# Maximum atomic spin moments in crystals of space group P4/mmm

The table lists the maximum atomic spin moments of 10 crystals of space group P4/mmm, calculated with PBE in the unnamed plane-wave code. Before these calculations, the structures were relaxed with PBEsol. The mean atomic mass is not a calculated result. It follows from the chemical formula.

| crystal | mean atomic mass (u) | max. spin moment of an atom (μB) |
|---|---|---|
| CoNi2PtRu4 | 97.0 | 1.340 |
| CoNi2PtMo4 | 94.4 | 0.895 |
| MnCuTe2 | 93.4 | 3.843 |
| CrCuTe2 | 92.7 | 3.412 |
| LaMnZn2 | 81.2 | 3.347 |
| Fe6PdPt | 79.6 | 2.664 |
| CoNi2Cu4Pt | 78.2 | 1.689 |
| Ti2Al8NiCu | 36.2 | 0.223 |
| Mg2CdFeO4 | 35.1 | 2.740 |
| Mg14CoCuO16 | 22.5 | 2.228 |

MnCuTe2 has the largest maximum atomic spin moment in the table (3.843 μB), and Ti2Al8NiCu has the smallest maximum atomic spin moment (0.223 μB). Mean atomic mass and maximum atomic spin moment do not appear to be linked in any clear way here.